### Table of band gap, mean nearest-neighbour distance and formation energy for crystals of space group P31m

The data cover 17 crystals of space group P31m. Their band gap, mean nearest-neighbour distance and formation energy were computed in the unnamed plane-wave code at the r2SCAN level.

```
crystal	band gap (eV)	mean nearest-neighbour distance (Å)	formation energy (eV/atom)
Mg3Zn2CdO6	1.8	1.988	-2.167
MgZn2Cd3O6	0.8	2.018	-1.559
Cs3As5O9	3.7	1.969	-1.546
Ca3Zn2CdSe3S3	2.0	2.494	-1.455
MgCd3Cu2O6	0.0	2.001	-1.143
Zr2TiZn3N6	2.0	2.012	-1.082
Hf5NbC3	0.0	2.245	-0.730
Ti5NbC3	0.0	2.121	-0.727
Sc2AlGa3As6	1.2	2.484	-0.632
Li2Al3AgTe6	0.7	2.766	-0.569
Cd3Hg3TeSe2S3	0.2	2.606	-0.486
Ga6P5N	1.1	2.189	-0.467
Ga6AsN5	1.4	1.993	-0.461
Al6Sb3As2P	0.8	2.485	-0.405
GaIn5As6	0.2	2.564	-0.389
PtBi2	0.0	2.784	-0.221
AlGa3In2Sb6	0.0	2.686	-0.217
```

Among these crystals, the mean nearest-neighbour distance is largest for PtBi2 (2.784 Å). It is smallest for Cs3As5O9 (1.969 Å). The mean nearest-neighbour distance mostly rises with the formation energy. Crystals with a higher formation energy usually show a larger mean nearest-neighbour distance. Ga6AsN5 and Ca3Zn2CdSe3S3 form an exception. The formation energy of Ga6AsN5 is −0.461 eV/atom, against −1.455 eV/atom for Ca3Zn2CdSe3S3. The mean nearest-neighbour distance of Ga6AsN5 is 1.993 Å, which is smaller than the 2.494 Å of Ca3Zn2CdSe3S3.